I computed the formation energies of 11 crystals that contain chromium at the PBE level with Quantum ESPRESSO, and the table below summarizes the values. The mean atomic mass follows from the formula alone and is not a result of the calculations.

| crystal | formation energy (eV/atom) | mean atomic mass (u) |
|---|---|---|
| CrNiTe2 (Imm2) | -0.05 | 91.47 |
| Ta2NbCrP4 (Pmm2) | -0.80 | 78.84 |
| TaCrP2 (Imm2) | -0.61 | 73.72 |
| Nb3Cr3Ga2 (Pmm2) | 0.00 | 71.77 |
| Ta3CrO8 (Immm) | -2.54 | 60.24 |
| CrMoN (P4/nmm) | -0.27 | 53.98 |
| Cr6CoRuN2 (P4/mmm) | -0.14 | 50.00 |
| NbCrC2 (P-6m2) | -0.04 | 42.23 |
| TiCrO2 (P-3m1) | -1.67 | 32.97 |
| CrO2 (P4_2/mnm) | -1.91 | 28.00 |
| CrFeB8 (C2/m) | -0.23 | 19.43 |

In this set, the formation energy is highest for Nb3Cr3Ga2 and lowest for Ta3CrO8. In this table I see no clear relation between the mean atomic mass and the formation energy. The 3 crystals that contain oxygen have a mean formation energy of -2.04 eV/atom, compared with -0.27 eV/atom for the others.